Calculated ionisation energy, electron affinity and minimum direct gap for films that contain chlorine

What this table holds is the ionisation energy, electron affinity and minimum direct gap of 10 films that contain chlorine. None of it is measured: every value comes from LDA calculations run in VASP 6.6.1. The crystal structures were relaxed beforehand with PBEsol, and these calculations start from those structures.

\begin{tabular}{lrrrrr}
\hline
crystal & crystal structure & film & ionisation energy (eV) & electron affinity (eV) & minimum direct gap (eV) \\
\hline
Rb4HCl3(110) & P4/mmm & 16.1 Å & 4.12 & 1.35 & 2.98 \\
Li3ICl2(110) & I4/mmm & 13.7 Å & 6.35 & 1.81 & 4.74 \\
Li4NCl(11-20) & R-3m & 5.4 Å & 3.23 & 1.86 & 1.45 \\
Sr2Ca2H7Cl(010) & – & 14 Å, Cl at the surface & 5.61 & 2.78 & 3.12 \\
Cs2HfCl6(111) & Fm-3m & 17.9 Å & 6.99 & 2.94 & 4.06 \\
Ca2SbCl(11-20) & P3m1 & 11.4 Å & 4.18 & 3.08 & 1.13 \\
PbClF(100) & P4/nmm & 10.2 Å & 6.59 & 3.27 & 3.40 \\
LiAgCl2(11-20) & R3m & 4.0 Å & 6.62 & 3.36 & 3.25 \\
CuCl(110) & zinc blende & 7.5 Å & 5.54 & 4.05 & 1.49 \\
CuAgBrCl(11-20) & P3m1 & 7.9 Å & 5.81 & 4.73 & 1.08 \\
\hline
\end{tabular}

There is a tendency here: where the ionisation energy is higher, the minimum direct gap is usually larger too. Compare CuAgBrCl(11-20) with Rb4HCl3(110). The ionisation energy is higher for CuAgBrCl(11-20) (5.81 eV against 4.12 eV), but the minimum direct gap of CuAgBrCl(11-20) is smaller (1.08 eV against 2.98 eV). Another exception shows up when you put LiAgCl2(11-20) next to Li3ICl2(110). The ionisation energy of LiAgCl2(11-20) is higher, 6.62 eV to 6.35 eV, while its minimum direct gap is smaller, 3.25 eV to 4.74 eV. Rb4HCl3(110) and Ca2SbCl(11-20) have nearly the same ionisation energy, 4.12 eV and 4.18 eV, yet their minimum direct gaps are clearly apart, at 2.98 eV and 1.13 eV.